Calculated density and electronic permittivity (method LDA, code unnamed) are tabulated for 12 crystals that contain nitrogen.

| crystal | structure | density (g/cm³) | electronic relative permittivity |
|---|---|---|---|
| Sc2InN3 | P-3m1 | 6.037 | 9.502 |
| Sc3Ga2N5 | R-3m | 5.626 | 9.411 |
| ScAlN2 | R-3m | 4.373 | 8.052 |
| Al2GaInN4 | I-4 | 5.323 | 5.510 |
| ZrSi5N8 | I-4 | 3.956 | 5.426 |
| HfSi5N8 | I-4 | 4.985 | 5.273 |
| AlN | NiAs type | 4.130 | 5.226 |
| GaAlN2 | P-4m2 | 4.867 | 5.076 |
| Al3BN4 | P-43m | 3.403 | 4.775 |
| CdCN2 | R-3m | 5.059 | 4.709 |
| MgBe2N2 | P-3m1 | 3.185 | 4.595 |
| H4NF | P6_3mc | 1.071 | 1.843 |

- Sc2InN3 has the highest electronic permittivity in the table (9.502), and H4NF has the lowest electronic permittivity (1.843).
- Where the density is higher, the electronic permittivity is usually higher too.
- CdCN2 and ZrSi5N8 do not follow this: CdCN2 has the higher density (5.059 g/cm³ against 3.956 g/cm³), but its electronic permittivity is lower (4.709 against 5.426).
- Crystals that contain scandium, 3 in total, average 8.988 in electronic permittivity. The remaining crystals average 4.715.

Densities from LDA are usually slightly high, because its volumes are usually slightly small.